**Notes on defect formation energy, outward shift of the neighbours and gap between filled and empty levels in oxygen vacancies in crystals that contain oxygen**

Calculated defect formation energy, outward shift of the neighbours and gap between filled and empty levels for 10 oxygen vacancies in crystals that contain oxygen (r2SCAN+rVV10, the unnamed code).

| crystal | crystal structure | defect | defect formation energy (eV) | mean outward shift of neighbours (Å) | gap between filled and empty levels (eV) |
|---|---|---|---|---|---|
| BaO2 | Pnma | O vacancy (site 1 of 2), cell of 23 atoms | 0.79 | -1.1 | 3.86 |
| MgZn2O3 | Cm | O vacancy (site 2 of 6), cell of 35 atoms | 4.72 | -0.1 | 2.31 |
| ZnO | P4_2/mnm | O vacancy, +3% biaxial strain in the (001) plane, cell of 31 atoms | 4.30 | -0.2 | 1.91 |
| Y2ScAlO6 | R3 | O vacancy (next to 1 Al, 1 Sc and 2 Y), cell of 39 atoms | 7.14 | 0.0 | 1.79 |
| YTaO4 | P2/c | O vacancy (3-fold site), cell of 23 atoms | 7.01 | -0.1 | 1.41 |
| CaHf2PbO6 | Imm2 | O vacancy (site 1 of 3), cell of 39 atoms | 6.55 | 0.1 | 1.40 |
| MnO | R-3m | O vacancy, cell of 27 atoms | 1.13 | -0.1 | 1.32 |
| ZrTiPb2O6 | P4mm | O vacancy (next to 1 Zr), cell of 29 atoms | 5.59 | 0.3 | 1.17 |
| HfTiPb2O6 | P4mm | O vacancy (next to 1 Hf), cell of 29 atoms | 5.72 | 0.2 | 1.14 |
| Mn2O3 | Ia-3 | O vacancy, cell of 39 atoms | 3.80 | 0.0 | 0.02 |

In crystals whose gap between filled and empty levels is larger, the outward shift of the neighbours is mostly smaller. The O vacancy in Y2ScAlO6 goes against this: its gap between filled and empty levels is larger than that of the O vacancy in MnO (1.79 eV against 1.32 eV), yet its outward shift of the neighbours of 0.0 Å is larger than the -0.1 Å of the O vacancy in MnO. The O vacancy in BaO2 has the largest gap between filled and empty levels, at 3.86 eV. The O vacancy in Mn2O3 has the smallest, at 0.02 eV. Defects are neutral. Energies refer to atoms exchanged with the pure elements.